Calculations with LAK in VASP provided the minimum direct gaps of the 9 crystals that contain palladium in the table. Atomic positions and cell parameters were taken from earlier relaxations with PBEsol. The mean atomic mass is not a calculated result but follows directly from the chemical formula.

| crystal | structure | minimum direct gap (eV) | mean atomic mass (u) |
|---|---|---|---|
| PdS | P4_2/mmc | 0.23 | 69.2 |
| SrZrPd2Bi2 | R3m | 0.51 | 134.9 |
| Cs4NiPdBi4 | C2/m | 0.54 | 153.3 |
| Cs4NiPdSb4 | C2/m | 0.75 | 118.4 |
| Y2Pd2SiTe | R3m | 0.83 | 91.1 |
| Cs4NiPdAs4 | C2/m | 0.86 | 99.6 |
| K2PdSe2 | Immm | 1.83 | 68.5 |
| K2PdS2 | Immm | 2.08 | 49.7 |
| K2PdO2 | Immm | 2.15 | 43.3 |

Among the listed crystals, the minimum direct gap is largest for K2PdO2 (2.15 eV) and smallest for PdS (0.23 eV). Crystals with a higher mean atomic mass tend to have a smaller minimum direct gap, although not without exception.

Cs4NiPdSb4 and PdS do not follow this trend. Cs4NiPdSb4 has the higher mean atomic mass (118.4 u against 69.2 u), but its minimum direct gap is larger (0.75 eV against 0.23 eV). In the series K2PdO2 2.15 eV, K2PdS2 2.08 eV, K2PdSe2 1.83 eV, one element is replaced by the next member down its group, and the minimum direct gap decreases at each step. The mean atomic mass is almost equal for PdS and K2PdSe2, at 69.2 u and 68.5 u. The minimum direct gap, in contrast, is 0.23 eV for PdS and 1.83 eV for K2PdSe2. The 3 crystals that contain potassium have a mean minimum direct gap of 2.02 eV, compared with 0.62 eV for the others.